Crystals of space group P-3m1: formation energy and band gap

For 7 crystals of space group P-3m1, the formation energy and band gap were calculated at the LAK level using VASP. The results are collected in the following table.

```
crystal    formation energy (eV/atom)  band gap (eV)
K3NaS2O8                       -2.123           6.43
K3NaSe2O8                      -1.619           4.64
Cs2NaI3                        -1.762           4.03
K3NaTe2O8                      -1.623           3.29
HfV2C3                         -0.619           0.00
TiMo3N4                        -0.729           0.00
Zr2RuN3                        -1.164           0.00
```

- A larger band gap mostly goes with a lower formation energy in this table.
- The trend does not hold for every pair. K3NaSe2O8 has the larger band gap (4.64 eV against 4.03 eV), yet its formation energy is higher than that of Cs2NaI3 (-1.619 eV/atom against -1.762 eV/atom).
- Consider K3NaS2O8 6.43 eV, K3NaSe2O8 4.64 eV, K3NaTe2O8 3.29 eV. Only one element is exchanged, each time for the next one down the group, and the band gap falls every time.